The Poisson's ratio, transverse speed of sound and Young's modulus of 7 crystals of space group C2/m were calculated with PET-OMat-S in UPET and are gathered in the table that follows.

```
crystal     Poisson's ratio  transverse speed of sound (km/s)  Young's modulus (GPa)
CrMoB8                 0.15                             6.876                 529.42
Ti2Ta3C5               0.24                             4.139                 452.86
VNi4Mo                 0.31                             3.241                 242.33
CoCu2                  0.32                             2.632                 164.51
TaNb2P3                0.35                             2.627                 146.07
Co2NiSn2S2             0.28                             2.554                 118.63
MnNiSb6                0.21                             2.510                 108.30
```

The crystals fall in precisely the same order whether they are sorted by Young's modulus or by transverse speed of sound. The 3 crystals that contain nickel have a mean Young's modulus of 156.42 GPa, while the remaining ones average 323.21 GPa.